Consider the following 8 indium-doped crystals. Their substitution energy and maximum atomic spin moment were calculated using GPAW at the PBEsol level, and the results are given in the table.

| crystal | crystal structure | defect | substitution energy (eV) | max. spin moment of an atom (μB) |
|---|---|---|---|---|
| LiFeAs | P4/nmm | In-doped, cell of 24 atoms | 1.37 | 0.0 |
| GeAsSe | – | In-doped, sheet, cell of 24 atoms | 0.72 | 0.1 |
| ZnSnO3 | C2/m | In-doped, cell of 30 atoms | 2.43 | 0.1 |
| Mg3ZnGe2O8 | R-3m | In-doped, cell of 28 atoms | 2.72 | 0.1 |
| ZnSe | zinc blende | In-doped, cell of 32 atoms | 1.52 | 0.1 |
| TiZnO3 | C2/m | In-doped, cell of 30 atoms | 1.03 | 0.2 |
| Cs2PdCl4 | P4/mmm | In-doped, cell of 28 atoms | −0.25 | 0.2 |
| Al9Co7 | Pm-3m | In-doped, cell of 32 atoms | 1.70 | 0.4 |

In this table there is no clear relation between the maximum atomic spin moment and the substitution energy. The 3 crystals that contain oxygen have a mean substitution energy of 2.06 eV, while the others average 1.01 eV. Each defect is neutral, and its energy is given for atoms exchanged with the pure elements.